**Elemental crystals: density and volume per atom**

The table below gives the density and volume per atom of 9 elemental crystals. All values were obtained from LDA calculations carried out in VASP 6.6.1.

```
crystal	structure	density (g/cm³)	volume per atom (Å³)
Be	bcc	2.0	7.49
Zn	P6_3/mmc	7.9	13.69
Au	Cmcm	19.6	16.68
Ta	bcc	17.3	17.32
Sn	I4/mmm	7.6	25.80
Te	bcc	7.9	26.69
Bi	bcc	11.8	29.29
Te	C2/m	6.9	30.65
I	Fmmm	6.0	35.13
```

- We find no evident correlation between the volume per atom and the density across these crystals.
- Dividing the mean atomic mass, in u, by the volume per atom, in Å³, and multiplying by 1.6605 yields the density in g/cm³.
- At 19.6 g/cm³, the density of Au is the highest in the set. The lowest value, 2.0 g/cm³, belongs to Be.